**Crystals of space group P4/mmm compared by mean nearest-neighbour distance and maximum zone-centre phonon frequency without LO shift**

The mean nearest-neighbour distance and maximum zone-centre phonon frequency without LO shift listed here for 12 crystals of space group P4/mmm are calculated values (PBEsol, the unnamed code). The mean atomic mass follows directly from each formula and is not an output of the calculations.

| crystal | mean atomic mass (u) | mean nearest-neighbour distance (Å) | max. phonon at Γ, no LO shift (cm⁻¹) |
|---|---|---|---|
| BaLa2HfO6 | 69 | 2.367 | 612.7 |
| TiMo3 | 84 | 2.701 | 309.3 |
| TiAlN2 | 26 | 2.062 | 601.7 |
| ScHfCu2 | 88 | 2.763 | 220.3 |
| Mg3ZnO4 | 25 | 2.103 | 597.0 |
| NbCo6Mo | 68 | 2.507 | 250.9 |
| TaMo7 | 107 | 2.720 | 266.1 |
| Ti2AlPt | 79 | 2.725 | 315.7 |
| NaTlSn2I6 | 123 | 3.287 | 121.6 |
| MgCoNi2C | 43 | 2.023 | 666.1 |
| BaSc2ZrO6 | 41 | 2.131 | 824.1 |
| KSrZr2O6 | 41 | 2.240 | 754.9 |

No crystal in the table exceeds BaSc2ZrO6 in maximum zone-centre phonon frequency without LO shift (824.1 cm⁻¹), and none falls below NaTlSn2I6 (121.6 cm⁻¹). Crystals with a larger mean nearest-neighbour distance tend to have a lower maximum zone-centre phonon frequency without LO shift. An exception: Ti2AlPt has a larger mean nearest-neighbour distance than NbCo6Mo (2.725 Å against 2.507 Å), yet its maximum zone-centre phonon frequency without LO shift is higher (315.7 cm⁻¹ against 250.9 cm⁻¹). Mean maximum zone-centre phonon frequency without LO shift: 697.2 cm⁻¹ for the 4 crystals that contain oxygen, 344.0 cm⁻¹ for the remaining ones.